Using GPAW with PBEsol, the density of states near the Fermi level and substitution energy were calculated for 14 arsenic-doped crystals, and the results are gathered in the table.

| crystal | crystal structure | defect | DOS within 0.4 eV of the Fermi level (states/eV per atom) | substitution energy (eV) |
|---|---|---|---|---|
| WSi2 | I4/mmm | As-doped, cell of 27 atoms | 0.17 | 1.3 |
| PtSi | Pnma | As-doped, cell of 32 atoms | 0.26 | 1.2 |
| Pt2SiGe | P2_1/m | As-doped, cell of 32 atoms | 0.28 | 1.2 |
| WMoSi4 | P2_1/m | As-doped, cell of 24 atoms | 0.17 | 1.2 |
| Fe3Si | Fm-3m | As-doped, cell of 32 atoms | 0.82 | 1.1 |
| TiMoP2 | Imm2 | As-doped, cell of 36 atoms | 0.29 | 0.8 |
| PtGe | Pnma | As-doped, cell of 32 atoms | 0.29 | 0.7 |
| Ti3TaSi4 | Pmmm | As-doped, cell of 32 atoms | 0.59 | 0.1 |
| Ti8Si7Ge | C2/m | As-doped, cell of 32 atoms | 0.59 | 0.0 |
| Ca2Au2Pb | P4/mbm | As-doped, cell of 30 atoms | 0.40 | -0.1 |
| NiBi | NiAs type | As-doped, cell of 32 atoms | 0.60 | -0.2 |
| Ti3SiC2 | P6_3/mmc | As-doped, cell of 48 atoms | 0.31 | -0.2 |
| Zr2Si | I4/mcm | As-doped, cell of 24 atoms | 0.53 | -0.6 |
| Zr10Sn7 | P-31m | As-doped, cell of 34 atoms | 0.61 | -2.5 |

Taken as a group, the 3 crystals that contain platinum show a mean density of states near the Fermi level of 0.28 states/eV per atom. For the remaining crystals the mean is 0.46 states/eV per atom. In this set the substitution energy and the density of states near the Fermi level pull in opposite directions: where the substitution energy is higher, the density of states near the Fermi level is mostly lower. Still, there are departures from the trend, such as As-doped Fe3Si and As-doped Ti3SiC2. Here As-doped Fe3Si has the higher substitution energy, at 1.1 eV against -0.2 eV, while its density of states near the Fermi level is higher, at 0.82 states/eV per atom against 0.31 states/eV per atom.

Defect energies are given for neutral defects, with atoms exchanged with the pure elements.